### Crystals of space group P6_3mc, density and mean nearest-neighbour distance

Listed below are the density and mean nearest-neighbour distance of 11 crystals of space group P6_3mc, as calculated with LDA in CP2K 2026.2. The column with the mean atomic mass needs no calculation, since the formula alone determines it.

| crystal | density (g/cm³) | mean nearest-neighbour distance (Å) | mean atomic mass (u) |
|---|---|---|---|
| SnTe2 | 6.9 | 2.9673 | 124.6 |
| InSe | 5.7 | 2.6285 | 96.9 |
| ZrS2 | 4.0 | 2.5278 | 51.8 |
| HgS | 7.8 | 2.5243 | 116.3 |
| CdHgS2 | 6.4 | 2.5170 | 94.3 |
| GaSe | 5.2 | 2.4278 | 74.3 |
| SiGe | 4.1 | 2.3671 | 50.4 |
| GaS | 4.1 | 2.3139 | 50.9 |
| Si3GeC2 | 4.0 | 1.9604 | 30.2 |
| TiSiC2 | 3.7 | 1.9116 | 25.0 |
| SiC | 3.3 | 1.8686 | 20.0 |

Looking at the mean nearest-neighbour distance column, the values range from 1.8686 Å for SiC up to 2.9673 Å for SnTe2. In most cases, the crystal with the larger mean nearest-neighbour distance also has the higher mean atomic mass.

An exception: ZrS2 has a mean nearest-neighbour distance of 2.5278 Å and CdHgS2 one of 2.5170 Å, so the mean nearest-neighbour distance of ZrS2 is larger. Even so, the mean atomic mass of ZrS2 (51.8 u) is lower than that of CdHgS2 (94.3 u). ZrS2 and CdHgS2 have nearly the same mean nearest-neighbour distance (2.5278 Å and 2.5170 Å), but clearly different values of the mean atomic mass: 51.8 u and 94.3 u.